Computed values of Young's modulus, minimum optical phonon frequency and density for crystals of three elements

This entry records calculated Young's modulus, minimum optical phonon frequency and density for 8 crystals of three elements. All values were obtained with MACE-MPA-0+D3(BJ) as implemented in MACE.

| crystal | Young's modulus (GPa) | min. optical phonon at Γ (cm⁻¹) | density (g/cm³) |
|---|---|---|---|
| Lu3NbO7 (Cmcm) | 202.19 | -95.43 | 8.8 |
| Bi4Te3S3 (P2/m) | 43.70 | 33.58 | 7.3 |
| Zn2CdTe3 (Cmc2_1) | 45.90 | 32.81 | 5.6 |
| GaInSb2 (P3m1) | 55.97 | 38.66 | 5.6 |
| TiZnO3 (C2/m) | 176.18 | 41.06 | 4.7 |
| ZrSn3S8 (P2/m) | 64.12 | 34.86 | 4.4 |
| Al2SbAs (R3m) | 74.86 | 59.28 | 4.1 |
| RbK5Br6 (C2/m) | 20.93 | 52.39 | 2.9 |

The minimum optical phonon frequency ranges from -95.43 cm⁻¹ for Lu3NbO7 to 59.28 cm⁻¹ for Al2SbAs. There is a general tendency for the density to be lower in crystals whose minimum optical phonon frequency is higher. The tendency does not hold for Bi4Te3S3 and Zn2CdTe3. Although the minimum optical phonon frequency of Bi4Te3S3 is higher (33.58 cm⁻¹, compared with 32.81 cm⁻¹), its density of 7.3 g/cm³ is higher than the 5.6 g/cm³ of Zn2CdTe3.

In the table of phonon frequencies, a negative entry stands for an imaginary frequency, and any such entry means the structure is not stable as given.